Below are 12 crystals of space group R-3m. Their quasiparticle mass enhancement, maximum instantaneous d-shell moment and Sommerfeld coefficient were computed at the PBEsol+DMFT level with w2dynamics 1.1.5 on the bands of Quantum ESPRESSO 7.5. The crystal structures were relaxed beforehand with r2SCAN. The DMFT results are for the paramagnetic state at 600 K.

| crystal | mass enhancement | max. instantaneous moment of a d shell (μB) | Sommerfeld coefficient γ (mJ/(K²·mol of atoms)) |
|---|---|---|---|
| NiIr | 1.4 | 1.045 | 5.060 |
| CuPtO2 | 1.9 | 0.954 | 3.837 |
| Mg2Ti3GaO8 | 2.0 | 1.345 | 3.272 |
| IrRu | 1.1 | 1.587 | 2.439 |
| TaNb | 1.0 | 1.724 | 2.055 |
| NbIn | 1.1 | 1.762 | 2.004 |
| Al4CoIr2 | 1.2 | 1.375 | 1.692 |
| Nb2AlC | 1.1 | 1.697 | 1.372 |
| Nb2GaC | 1.1 | 1.695 | 1.171 |
| AlNi | 1.2 | 0.960 | 1.007 |
| TiNiSi4 | 1.1 | 1.649 | 0.935 |
| MoGeO2 | 1.1 | 1.634 | 0.824 |

The maximum instantaneous d-shell moment and the quasiparticle mass enhancement are roughly opposed here. A larger maximum instantaneous d-shell moment generally comes with a smaller quasiparticle mass enhancement. An exception to the trend: Mg2Ti3GaO8 has a larger maximum instantaneous d-shell moment than AlNi (1.345 μB against 0.960 μB), but a larger quasiparticle mass enhancement (2.0 against 1.2).